Crystals that contain selenium: formation energy and mean nearest-neighbour distance

This table covers 11 crystals that contain selenium. Their formation energy and mean nearest-neighbour distance were calculated with MACE-MPA-0 using MACE 0.3.16.

| crystal | structure | formation energy (eV/atom) | mean nearest-neighbour distance (Å) |
|---|---|---|---|
| NiCuTeSe | R3m | -0.09 | 2.55 |
| HfTa3Se8 | Pmmm | -0.72 | 2.57 |
| Cd5SeS4 | R3m | -0.64 | 2.59 |
| AlInSe2 | Pmmn | -0.58 | 2.63 |
| In2Ag2TeSe3 | C2 | -0.41 | 2.68 |
| Zn2Hg3Te3Se2 | R3m | -0.31 | 2.68 |
| LuAgSe2 | P2_12_12_1 | -1.20 | 2.73 |
| Mn2TeSe | P4/mmm | -0.21 | 2.80 |
| Pb5Se2S3 | Imm2 | -0.55 | 2.97 |
| Pb5Te2Se3 | R-3m | -0.51 | 3.16 |
| RbNaSe | half-Heusler | -0.98 | 3.30 |

No clear relation between mean nearest-neighbour distance and formation energy appears in this table. NiCuTeSe shows the highest formation energy in the table (-0.09 eV/atom), while LuAgSe2 shows the lowest (-1.20 eV/atom).